### Calculated band gaps across crystals of space group Pmm2 that contain oxygen

We run VASP 6.6.1 with LDA on 13 crystals of space group Pmm2 that contain oxygen and report their calculated band gaps in the table. The structures come from a prior relaxation with PBEsol. The mean atomic mass does not come from the calculations but follows from the formula.

| crystal | mean atomic mass (u) | band gap (eV) |
|---|---|---|
| ZrSiGe2O6 | 36.06 | 1.63 |
| Sr2ZrNbO6 | 45.54 | 0.00 |
| Sr2ZrSnO6 | 48.12 | 2.68 |
| Sr2HfTiO6 | 49.76 | 2.34 |
| VSn2SbO6 | 50.61 | 0.00 |
| Sr2ZrHfO6 | 54.09 | 3.44 |
| NbSn2SbO6 | 54.81 | 0.00 |
| HfTiSn2O6 | 55.98 | 1.45 |
| ZrHf3O8 | 62.89 | 4.32 |
| TaSn2SbO6 | 63.61 | 0.00 |
| ZrTiPb2O6 | 64.95 | 2.21 |
| HfTiPb2O6 | 73.68 | 2.24 |
| HfSnPb2O6 | 80.76 | 2.31 |

Sorting by the mean atomic mass leaves the band gap without any clear pattern. The 3 crystals that contain antimony have a mean band gap of 0.00 eV, the others one of 2.26 eV.